The table lists the maximum gap near the Fermi level and outward shift of the neighbours of 14 point defects in crystals that contain germanium, calculated with PBEsol in GPAW.

\begin{tabular}{lrrrr}
\hline
crystal & crystal structure & defect & max. gap near the Fermi level (eV) & mean outward shift of neighbours (Å) \\
\hline
GeTe & R3m & Te vacancy, +1.6\% biaxial strain in the (0001) plane, cell of 31 atoms & 0.43 & -0.22 \\
Si3Ge & Pmm2 & Si-on-Ge antisite, +1\% biaxial strain in the (100) plane, cell of 32 atoms & 0.23 & -0.04 \\
SiGe & Cm & Si-on-Ge antisite (site 1 of 5), cell of 30 atoms & 0.42 & -0.04 \\
Ge2N2O & Cmc2\_1 & N vacancy, cell of 29 atoms & 1.27 & -0.11 \\
GeSn3O8 & Cmmm & Sn vacancy (site 2 of 2), cell of 23 atoms & 1.23 & 0.10 \\
GeSn2Se4S2 & – & Sn-on-Se antisite (site 3 of 4), sheet, cell of 27 atoms & 0.38 & 0.25 \\
ScGeBiTe4 & – & Ge-on-Te antisite (next to 3 Bi and 3 Ge), sheet, cell of 28 atoms & 0.77 & -0.22 \\
SiGe2 & C2/m & Ge-on-Si antisite, +0.5\% biaxial strain in the (001) plane, cell of 36 atoms & 0.39 & 0.04 \\
Si5GeN8 & Pm & Ge-on-Si antisite (site 2 of 5), cell of 28 atoms & 3.92 & 0.08 \\
GeO2 & Pnnm & O vacancy, −1\% biaxial strain in the (100) plane, cell of 23 atoms & 1.47 & -0.06 \\
GeSb2Te3Se & – & Te-on-Se antisite, sheet, cell of 28 atoms & 0.26 & 0.09 \\
Ge2SiN4 & P2\_1/m & Ge-on-Si antisite, cell of 28 atoms & 2.73 & 0.08 \\
SiGe2SnO8 & C2 & Si-on-Ge antisite, cell of 24 atoms & 3.00 & -0.13 \\
Si3Ge3N8 & C2 & N vacancy (site 4 of 4), cell of 27 atoms & 1.18 & -0.06 \\
\hline
\end{tabular}

Within this table, the outward shift of the neighbours could not be predicted from the maximum gap near the Fermi level. For the 4 crystals that contain nitrogen, the maximum gap near the Fermi level averaged 2.27 eV. The other crystals averaged 0.86 eV. Among these crystals, the maximum gap near the Fermi level reached its maximum of 3.92 eV for the Ge-on-Si antisite in Si5GeN8 and its minimum of 0.23 eV for the Si-on-Ge antisite in Si3Ge.